The table lists the mean nearest-neighbour distance, maximum zone-centre phonon frequency without LO shift and elastic constant C13 of 8 crystals of space group P-6m2, as calculated with SevenNet-0 in SevenNet 0.13.0.

```
crystal    mean nearest-neighbour distance (Å)  max. phonon at Γ, no LO shift (cm⁻¹)  C13 (GPa)
FeCo9                                    2.451                                   290         37
Mn3Al3Co2                                2.393                                   352         54
Mn3Al3Rh2                                2.512                                   352         77
Mn3Al3Ir2                                2.522                                   362         82
In2CdSnO6                                2.096                                   657         85
AlCu4Si                                  2.428                                   316         87
AlW2N3                                   2.152                                   651         97
Rh6GePb                                  2.750                                   203        151
```

When the elastic constant C13 and the mean nearest-neighbour distance are compared across the table, no consistent relation is found. When one element is replaced by the next one down its group, the elastic constant C13 rises at each step: Mn3Al3Co2 54 GPa, Mn3Al3Rh2 77 GPa, Mn3Al3Ir2 82 GPa.